## Refractive index, birefringence and Poisson's ratio of crystals of space group P4/nmm

For 9 crystals of space group P4/nmm, the refractive index, birefringence and Poisson's ratio were calculated with PBEsol in Quantum ESPRESSO and are given in the table.

```
crystal  long-wavelength refractive index  birefringence, extraordinary less ordinary index  Poisson's ratio
BaClF                               1.748                                             −0.01           0.3134
BaBrF                               1.829                                             −0.02           0.3082
SrClF                               1.730                                             −0.02           0.2886
CaClF                               1.775                                             −0.03           0.2848
BaIF                                1.971                                             −0.05           0.2837
CsLiTe                              2.205                                             −0.11           0.2634
BaLiTeF                             2.204                                             −0.17           0.2561
NaLiTe                              2.304                                             −0.05           0.2506
RbLiSe                              2.054                                             −0.06           0.2479
```

The Poisson's ratio ranges from 0.2479 for RbLiSe to 0.3134 for BaClF. In general, the Poisson's ratio is higher where the birefringence is higher. Compared with CsLiTe, NaLiTe goes against the tendency. Its birefringence is higher (-0.05 against -0.11), but its Poisson's ratio is lower (0.2506 against 0.2634). Another exception concerns RbLiSe and BaLiTeF. The birefringence of RbLiSe is higher (-0.06 against -0.17), but its Poisson's ratio is lower (0.2479 against 0.2561 for BaLiTeF). The series CaClF 0.2848, SrClF 0.2886, BaClF 0.3134 shows a Poisson's ratio that rises with every step down the group. Averaged over the 4 crystals that contain lithium, the Poisson's ratio is 0.2545. The remaining crystals average 0.2957.